This brief covers 16 crystals that contain silicon. Their minimum direct gaps, as listed in the table, were calculated with B3LYP in VASP 6.6.1. The crystal structures had been relaxed beforehand with PBEsol. The mean atomic mass column follows from the formulas and is not an outcome of the calculations.

```
crystal    structure  mean atomic mass (u)  minimum direct gap (eV)
SiO2          P3_221                 20.03                      8.2
ZrSiO4          Cmmm                 30.55                      3.5
Na2SiI5Br       I4mm                 87.61                      1.4
Si4GePbN8      F-43m                 36.02                      3.7
GeSiC2        P6_3mc                 31.18                      5.3
Cs2SiI5Br       I4mm                112.03                      1.4
SiGeAs2O          Cc                 53.31                      2.1
HfSi2O6           C2                 36.74                      7.4
K2SiI5Br        I4mm                 91.19                      1.2
SiSnC2        P6_3mc                 42.70                      3.9
Rb2SiI5Br       I4mm                101.49                      1.3
OsSi           P2_13                109.16                      1.6
TiSiO4          Cmmm                 23.32                      3.0
Hf2SiSnO8      I-4m2                 52.65                      5.6
GeSiC2         P-4m2                 31.18                      3.3
Si3GeO8           C2                 23.74                      6.9
```

Of all entries, the minimum direct gap is largest for SiO2, at 8.2 eV, and smallest for K2SiI5Br, at 1.2 eV. In general, the mean atomic mass is lower where the minimum direct gap is larger, although the trend is not strict. The tendency does not hold for HfSi2O6 and TiSiO4. Although HfSi2O6 has a larger minimum direct gap (7.4 eV, against 3.0 eV for TiSiO4), its mean atomic mass of 36.74 u is higher than the 23.32 u of TiSiO4. Hf2SiSnO8 and GeSiC2 (P-4m2) also do not follow the trend. The minimum direct gap is larger for Hf2SiSnO8 (5.6 eV) than for GeSiC2 (P-4m2) (3.3 eV), while the mean atomic mass of Hf2SiSnO8 (52.65 u) is higher than that of GeSiC2 (P-4m2) (31.18 u). Averaged over the 4 crystals that contain bromine, the minimum direct gap is 1.3 eV. For the remaining crystals the mean is 4.5 eV. Whether all of these crystals can be made is not addressed by calculations of this type, and some of them are purely hypothetical.